For 8 crystals that contain gallium, band gaps were computed with LDA, using FLEUR MaX-R8.1, and are collected below. The geometries used here come from an earlier relaxation with PBE+D3(BJ). Unlike the other columns, the mean atomic mass was not obtained from the calculations. It follows from the formula.

```
crystal     structure  mean atomic mass (u)  band gap (eV)
Ga3InTeSe3       P3m1                    86            0.0
Ga2SeS2         P-3m1                    57            0.0
GaInTe2         P-3m1                   110            0.0
GaInTeS           R3m                    86            0.3
GaInSeS          P3m1                    74            0.3
GaInSeS         P-3m1                    74            0.4
GaCuCl4          C2/m                    46            0.7
Al2GaN3         P-3m1                    28            2.4
```

On the whole, band gap and mean atomic mass move in opposite directions. Where the band gap is larger, the mean atomic mass is mostly lower. An exception is GaInTeS against Ga2SeS2. Its band gap is larger (0.3 eV against 0.0 eV), yet its mean atomic mass is higher (86 u against 57 u). Among the 5 crystals that contain indium, the mean band gap comes to 0.2 eV, while the others have a mean of 1.0 eV. Compared with measured band gaps, those from LDA are usually smaller.